## Table of surface energy and mean nearest-neighbour distance for films with (110) faces

The following surface energy and mean nearest-neighbour distance of 10 films with (110) faces come from calculations I ran in SevenNet 0.13.0 with SevenNet-0.

| crystal | crystal structure | film | surface energy (J/m²) | mean nearest-neighbour distance (Å) |
|---|---|---|---|---|
| Cu(110) | fcc | 8.9 Å | 1.57 | 2.5033 |
| SnSiO4(110) | C222_1 | 5.3 Å | 0.37 | 1.7119 |
| InSb(110) | zinc blende | 4.7 Å | 0.28 | 2.8102 |
| BeFeNi2(110) | P4/mmm | 3.6 Å | 1.98 | 2.2256 |
| Y2Sc2InN5(110) | I4/mmm | 4.8 Å | 0.83 | 2.2111 |
| ZnGaNi2(110) | P4/mmm | 4.0 Å | 1.29 | 2.4768 |
| Al2CoPt(110) | P4/mmm | 8.5 Å | 1.39 | 2.4862 |
| Rh(110) | fcc | 6.7 Å | 1.97 | 2.5833 |
| MnNiAs(110) | half-Heusler | 4.0 Å | 1.18 | 2.4109 |
| TiNiWMo(110) | F-43m | 4.4 Å | 2.15 | 2.4876 |

There is no evident tendency linking surface energy and mean nearest-neighbour distance among these entries. I find a mean surface energy of 1.65 J/m² for the 4 crystals that contain nickel and of 1.07 J/m² for the remainder.